**How crystals of space group P-4m2 compare in estimated Vickers hardness, volume per atom, heat capacity at 300 K and minimum optical phonon frequency**

None of the numbers below were measured. The estimated Vickers hardness, volume per atom, heat capacity at 300 K and minimum optical phonon frequency of these 11 crystals of space group P-4m2 were calculated with PBEsol in VASP.

```
crystal,estimated Vickers hardness (GPa),volume per atom (Å³),isobaric heat capacity at 300 K (J/(K·mol of atoms)),min. optical phonon at Γ (cm⁻¹)
GaIn3As4,4.31,26.83,23.77,47.91
Ge3Sn,5.55,25.65,23.62,61.65
Si5Sn3,6.22,25.03,21.95,57.84
AlGa2InAs4,5.58,24.06,23.20,50.82
Ga3InAs4,5.55,24.01,23.51,50.18
GaIn3P4,5.41,23.99,22.52,57.35
Al3InP4,6.29,21.59,21.21,75.96
Al4AsP3,6.67,21.06,21.05,92.47
In2PN,5.36,20.02,21.62,85.26
GaIn3N4,9.26,14.39,19.31,91.11
GaAl3N4,17.43,10.70,15.93,181.54
```

Look down the table and a trend appears: crystals whose heat capacity at 300 K is higher usually have a volume per atom that is larger. Compare Ga3InAs4 with Si5Sn3. Ga3InAs4 has a higher heat capacity at 300 K, 23.51 J/(K·mol of atoms) against 21.95 J/(K·mol of atoms), and still its volume per atom, at 24.01 Å³, is smaller than that of Si5Sn3, at 25.03 Å³. Split the table in two. The 3 crystals that contain nitrogen average 18.95 J/(K·mol of atoms) in heat capacity at 300 K, the others 22.60 J/(K·mol of atoms).